For 11 selenium vacancies in crystals that contain selenium, we calculated the outward shift of the neighbours and gap between filled and empty levels with PBE, using the unnamed plane-wave code. The results are collected in the table below.

```
crystal,crystal structure,defect,mean outward shift of neighbours (Å),gap between filled and empty levels (eV)
MgCdSe2,R3m,"Se vacancy (next to 3 Cd and 1 Mg), cell of 27 atoms",-0.31,1.65
In2SeS,–,"Se vacancy, sheet, cell of 35 atoms",-0.28,0.92
ZnCd5Se6,R3,"Se vacancy (site 1 of 4), cell of 23 atoms",-0.27,1.10
Cd8TeSe3S4,Pm,"Se vacancy (site 1 of 3), cell of 31 atoms",-0.26,0.43
Mg2Cd2TeSe3,P3m1,"Se vacancy (next to 4 Mg), cell of 31 atoms",-0.17,0.68
Ga2CdSe4,I-4,"Se vacancy, cell of 34 atoms",-0.14,1.47
Tl3AsSe3,R3m,"Se vacancy, cell of 27 atoms",-0.10,0.41
SrSe,rock salt,"Se vacancy, cell of 31 atoms",-0.01,0.27
PtSn2Se3S3,–,"Se vacancy (site 1 of 3), sheet, cell of 26 atoms",0.11,0.52
Sn4Se7S,–,"Se vacancy (site 7 of 7), sheet, cell of 35 atoms",0.29,0.00
ZrSnSe4,–,"Se vacancy (next to 2 Sn and 1 Zr), sheet, cell of 35 atoms",0.34,0.00
```

At the top of the range in outward shift of the neighbours sits the Se vacancy in ZrSnSe4 with 0.34 Å, and at the bottom the Se vacancy in MgCdSe2 with −0.31 Å. In most cases, the crystal with the larger outward shift of the neighbours has the smaller gap between filled and empty levels. Against the tendency, the gap between filled and empty levels of the Se vacancy in Ga2CdSe4 is larger than that of the Se vacancy in In2SeS (1.47 eV against 0.92 eV), even though the Se vacancy in Ga2CdSe4 has the larger outward shift of the neighbours (−0.14 Å against −0.28 Å). For the 3 entries that contain tin, the outward shift of the neighbours averages 0.25 Å. The remaining entries average −0.19 Å.